We calculated the outward shift of the neighbours, maximum shift of a host atom and maximum gap near the Fermi level for 9 point defects in crystals that contain indium using PBE in VASP, and the results are gathered in the table.

```
crystal      crystal structure                                               defect  mean outward shift of neighbours (Å)  max. shift of a host atom (Å)  max. gap near the Fermi level (eV)
Y2ScInN4                  R-3m                   Sc-on-Y antisite, cell of 32 atoms                                -0.066                          0.069                               0.848
InF3                      R-3c                          F vacancy, cell of 31 atoms                                 0.048                          0.134                               3.289
GaInO3                     R3c                  In-on-Ga antisite, cell of 40 atoms                                 0.115                          0.149                               1.497
Al3Ga2InN6                P3m1            N vacancy (site 4 of 6), cell of 35 atoms                                -0.081                          0.192                               0.970
AlGaIn2O6                P-6m2  O vacancy (next to 1 Ga and 3 In), cell of 29 atoms                                -0.021                          0.193                               0.529
Al2GaInN4                P-42m                  In-on-Al antisite, cell of 32 atoms                                 0.218                          0.218                               1.565
InAs               zinc blende                         As vacancy, cell of 31 atoms                                -0.239                          0.239                               0.415
In5SbP4                    R3m            P vacancy (site 1 of 4), cell of 29 atoms                                -0.254                          0.376                               0.222
Ga3In2As2P3                 Cm  P vacancy (next to 1 Ga and 3 In), cell of 29 atoms                                -0.211                          0.436                               0.820
```

The largest maximum gap near the Fermi level in the table belongs to the F vacancy in InF3, at 3.289 eV. At the other end, the P vacancy in In5SbP4 has the smallest maximum gap near the Fermi level, at 0.222 eV. There is a general tendency for a larger outward shift of the neighbours to go with a larger maximum gap near the Fermi level. Do not expect it to hold for every pair. Compare the O vacancy in AlGaIn2O6 with the N vacancy in Al3Ga2InN6. The outward shift of the neighbours is -0.021 Å for the O vacancy in AlGaIn2O6 and -0.081 Å for the N vacancy in Al3Ga2InN6, so the O vacancy in AlGaIn2O6 has the larger outward shift of the neighbours. Even so, its maximum gap near the Fermi level is smaller: 0.529 eV against 0.970 eV.